## Results for crystals that contain copper: density, Young's modulus and longitudinal speed of sound

This report covers 6 crystals that contain copper. For each of them I calculated the density, Young's modulus and longitudinal speed of sound with r2SCAN in VASP, and the table gives the values.

```
crystal       structure  density (g/cm³)  Young's modulus (GPa)  longitudinal speed of sound (km/s)
GaCuO2             R-3m              6.3                  172.4                                 6.4
Al3Cu            P4/mmm              4.1                  153.7                                 6.8
ScGaCu2O4         P-3m1              5.3                  144.5                                 6.6
CuAg3        Cu3Au type             10.1                  109.4                                 4.1
YCu           CsCl type              6.1                   93.6                                 4.5
Cu2Ge      antifluorite              7.5                   68.4                                 4.4
```

Among these results, Al3Cu has the lowest density (4.1 g/cm³) and CuAg3 the highest density (10.1 g/cm³). I see a general tendency for a higher longitudinal speed of sound to go with a lower density. The trend does not hold for GaCuO2 and YCu. Although the longitudinal speed of sound of GaCuO2 is higher (6.4 km/s compared with 4.5 km/s), its density of 6.3 g/cm³ is higher than the 6.1 g/cm³ of YCu.